## Computed density and volume per atom across crystals of space group P4mm that contain tin

For 13 crystals of space group P4mm that contain tin, the density and volume per atom were calculated with MACE-MPA-0, using MACE, and the results are collected in the table. Unlike the other columns, the mean atomic mass needs no calculation. It is fixed by the chemical formula.

| crystal | density (g/cm³) | volume per atom (Å³) | mean atomic mass (u) |
|---|---|---|---|
| CeTi2Sn2Sb | 6.5 | 25.52 | 99 |
| Ge2Sn2TeO | 6.2 | 23.59 | 88 |
| In4Ag3Sn | 8.1 | 23.04 | 113 |
| In4Ni3Sn | 8.3 | 18.78 | 94 |
| Ti2Ga2GeSn | 6.6 | 18.00 | 71 |
| Cu3Ag3Sn2 | 9.1 | 17.20 | 94 |
| CdCu2SnO4 | 5.7 | 15.42 | 53 |
| Cu4SnAs | 8.1 | 15.38 | 75 |
| ZrTiSn2O6 | 5.2 | 15.12 | 47 |
| BaZrTiSnO6 | 5.5 | 14.70 | 49 |
| MgCd2SnO4 | 6.1 | 14.66 | 54 |
| BaSrHfSnO6 | 7.1 | 14.37 | 62 |
| Sr2ZrSnO6 | 5.6 | 14.34 | 48 |

The largest volume per atom in this set belongs to CeTi2Sn2Sb (25.52 Å³) and the smallest to Sr2ZrSnO6 (14.34 Å³). As a rule, where the mean atomic mass is higher, the volume per atom is larger too. The tendency does not hold for BaSrHfSnO6 compared with ZrTiSn2O6. With 62 u its mean atomic mass is higher than the 47 u of ZrTiSn2O6, while its volume per atom of 14.37 Å³ is smaller than 15.12 Å³. Averaged over the 3 crystals that contain zirconium, the volume per atom is 14.72 Å³, and over the remaining ones it is 18.60 Å³.